Calculated values of ionisation energy and band gap for 9 films that contain fluorine are collected in the table. All calculations used PBE and were run in CP2K. Structural relaxation preceded these calculations and used r2SCAN.

```
crystal         crystal structure    film  ionisation energy (eV)  band gap (eV)
BaClF(100)                 P4/nmm   6.5 Å                   5.700            4.6
Li2TiF6(001)             P4_2/mnm   9.1 Å                   8.351            4.6
K2TiF6(10-10)               P-3m1  19.8 Å                   7.331            4.9
NaBF4(001)                   Cmcm  13.7 Å                   9.227            7.9
KSrCO3F(11-20)              P-6m2  10.5 Å                   5.372            3.6
LiF(110)                rock salt   7.2 Å                   7.090            6.1
BaSrF4(100)                P4/nmm   6.3 Å                   6.087            5.2
Rb2SiF6(110)                Fm-3m  12.2 Å                   8.059            6.6
Li2VO2F(110)                 C2/m   7.9 Å                   3.250            0.5
```

The ionisation energy ranges from 3.250 eV for Li2VO2F(110) to 9.227 eV for NaBF4(001). Ordered by band gap, the crystals fall roughly into the same order of ionisation energy. One departure from this trend concerns LiF(110) and Li2TiF6(001). Although the band gap of LiF(110) is larger (6.1 eV versus 4.6 eV), its ionisation energy is lower (7.090 eV versus 8.351 eV).